## Minimum direct gaps calculated for crystals that contain lanthanum

This table reports the minimum direct gaps of 17 crystals that contain lanthanum, calculated with G0W0@PBEsol using VASP. The geometries used here come from an earlier relaxation with PBEsol. Mean atomic masses were obtained from the formulas and are not outputs of the calculations.

| crystal | minimum direct gap (eV) | mean atomic mass (u) |
|---|---|---|
| Li2LaBiS4 (C2/m) | 3.1 | 61.25 |
| KLaTi2O6 (P4/mmm) | 3.7 | 36.97 |
| LaAlO3 (cubic perovskite) | 5.1 | 42.78 |
| Ba2LaNbO6 (C2/m) | 4.7 | 60.25 |
| LaOF (R-3m) | 6.9 | 57.97 |
| KLaTi2O6 (Fm-3m) | 3.3 | 36.97 |
| RbLaS2 (R-3m) | 4.0 | 72.12 |
| RbLaSe2 (R-3m) | 3.9 | 95.58 |
| LaScO3 (cubic perovskite) | 4.0 | 46.37 |
| KLaTiO4 (I4mm) | 4.0 | 41.41 |
| LaTaO4 (I-4m2) | 4.6 | 63.98 |
| LaTaSi2O8 (I-4m2) | 5.1 | 42.00 |
| LiLaTi2O6 (P4/mmm) | 3.8 | 33.76 |
| KLaTi2O6 (I-42m) | 3.5 | 36.97 |
| KLaTe2 (R-3m) | 3.1 | 108.30 |
| LaAlO3 (Imma) | 5.5 | 42.78 |
| LaScAl2O6 (R32) | 6.3 | 33.38 |

For LiLaTi2O6 and LaScAl2O6, the mean atomic mass is nearly identical (33.76 u and 33.38 u), whereas the minimum direct gap differs markedly (3.8 eV and 6.3 eV). Comparing the mean atomic mass with the minimum direct gap across the table reveals no systematic trend. On average, crystals that contain aluminium (3 of them) show a minimum direct gap of 5.6 eV, and the others one of 4.1 eV.